Table of change in volume per atom and distance to the site's neighbours for point defects in crystals that contain calcium

The change in volume per atom and distance to the site's neighbours listed here for 9 point defects in crystals that contain calcium are calculated values (PBEsol, the unnamed code).

| crystal | crystal structure | defect | change in volume (%) | mean distance to neighbours (Å) |
|---|---|---|---|---|
| CaMgZn4As4 | P2/m | Na-doped, cell of 40 atoms | -0.266 | 2.95 |
| CaMoO4 | I4_1/a | P-doped, cell of 24 atoms | 6.602 | 2.22 |
| CaCuAs | P6_3/mmc | Te-doped, cell of 24 atoms | 2.571 | 2.53 |
| CaF2 | fluorite | 6.25% K | 1.985 | 2.55 |
| CaHg | Cmmm | Ga-doped, +1% biaxial strain in the (110) plane, cell of 32 atoms | -0.278 | 3.21 |
| Ca4In4SbAs3 | R3m | Si-doped, cell of 48 atoms | -0.791 | 2.94 |
| CaNi3O4 | Pm-3n | S-doped, cell of 32 atoms | 3.656 | 2.07 |
| SrCaIr3O8 | R3m | F-doped, cell of 26 atoms | 0.749 | 2.12 |
| Ca3Au3Sb2P | P-6 | 8.33% S | -0.400 | 2.91 |

No crystal in the table exceeds Ga-doped CaHg in distance to the site's neighbours (3.21 Å), and none falls below S-doped CaNi3O4 (2.07 Å). A larger distance to the site's neighbours generally goes with a smaller change in volume per atom here, though not in every case. The tendency fails for Na-doped CaMgZn4As4 compared with Ca3Au3Sb2P with 8.33% S. Its distance to the site's neighbours is larger (2.95 Å against 2.91 Å), but its change in volume per atom is larger (-0.266 % against -0.400 %).